# Overview of the volume per atom and band gap of crystals that contain phosphorus

The table below lists the volume per atom and band gap of 11 crystals that contain phosphorus, which I calculated with PBEsol in VASP. Note on the mean atomic mass: it follows from the formula and does not depend on the calculations. I should add that these results say nothing about whether each crystal can actually be made. Some have not been made and exist only on paper.

| crystal | structure | mean atomic mass (u) | volume per atom (Å³) | band gap (eV) |
|---|---|---|---|---|
| GaPN2O | Cm | 28.9 | 11.8 | 3.80 |
| AlIn5P6 | Pmm2 | 65.6 | 24.5 | 0.87 |
| GaIn2BP4 | Pm | 54.3 | 20.0 | 0.27 |
| Nb2V2Si4As3P | I4mm | 54.6 | 14.7 | 0.00 |
| Ga6AsP2N3 | P3m1 | 49.8 | 15.8 | 0.00 |
| Ga2SbP | Pmm2 | 73.0 | 24.0 | 0.18 |
| Al6GaP7 | R3m | 32.0 | 20.4 | 1.38 |
| ReWP2 | Pmm2 | 108.0 | 14.1 | 0.00 |
| BaInP | P6_3/mmc | 94.4 | 28.5 | 0.00 |
| Al3InP4 | Pmm2 | 40.0 | 21.6 | 1.39 |
| TaNb3P4 | C2/m | 72.9 | 15.9 | 0.00 |

In general, the mean atomic mass is lower where the band gap is larger, though not in every case. The tendency does not hold for AlIn5P6 and Ga6AsP2N3. The band gap of AlIn5P6 is larger (0.87 eV, against 0.00 eV for Ga6AsP2N3). Its mean atomic mass is higher (65.6 u, against 49.8 u).